# Crystals of three elements and their Fermi velocity and density

Listed here are 8 crystals of three elements together with their Fermi velocity and density, each value having been calculated at the PBEsol level in SIESTA.

\begin{tabular}{lrr}
\hline
crystal & mean Fermi velocity (×10⁵ m/s) & density (g/cm³) \\
\hline
AuRhSn2 (P-3m1) & 8.1 & 10.803 \\
HfAlPd (half-Heusler) & 1.5 & 8.932 \\
Li2GaPt (F-43m) & 8.7 & 8.516 \\
CdSnTe2 (P4/mmm) & 6.6 & 6.880 \\
Mg2CdCu (Heusler) & 12.4 & 5.284 \\
Li2AlRu (F-43m) & 5.7 & 4.443 \\
Sc2ZnSi (P4/mmm) & 3.0 & 4.356 \\
LiTiO2 (P4/mmm) & 5.7 & 4.238 \\
\hline
\end{tabular}

At the upper end of the range of densities stands AuRhSn2 with 10.803 g/cm³, and at the lower end LiTiO2 with 4.238 g/cm³. Within this set, the Fermi velocity does not follow the density in any recognizable way.